Below are 9 crystals of space group R-3m. The Poisson's ratio and maximum zone-centre phonon frequency without LO shift in the table come from SevenNet-0+D3(BJ) calculations run in SevenNet.

```
crystal     Poisson's ratio  max. phonon at Γ, no LO shift (cm⁻¹)
BiSbTeSe2            0.3549                                   174
KNa4AuSb2            0.3812                                   185
Sb2S3                0.3602                                   299
Y4Zr3HfO14           0.2889                                   784
Sb2Se3               0.3559                                   188
ScAl6InN8            0.2434                                   778
KNa4LiSb2            0.3151                                   387
Sb2Te3               0.3713                                   168
Sc4AlN5              0.2896                                   750
```

There is a tendency for the maximum zone-centre phonon frequency without LO shift to be lower where the Poisson's ratio is higher. The trend breaks for Sb2S3 and BiSbTeSe2. Although Sb2S3 has the higher Poisson's ratio of the two (0.3602 and 0.3549), its maximum zone-centre phonon frequency without LO shift is higher, at 299 cm⁻¹ against 174 cm⁻¹. Replacing one element by the next one down its group changes the Poisson's ratio without a consistent direction: Sb2S3 0.3602, Sb2Se3 0.3559, Sb2Te3 0.3713. The extremes of the Poisson's ratio are KNa4AuSb2 at 0.3812 and ScAl6InN8 at 0.2434.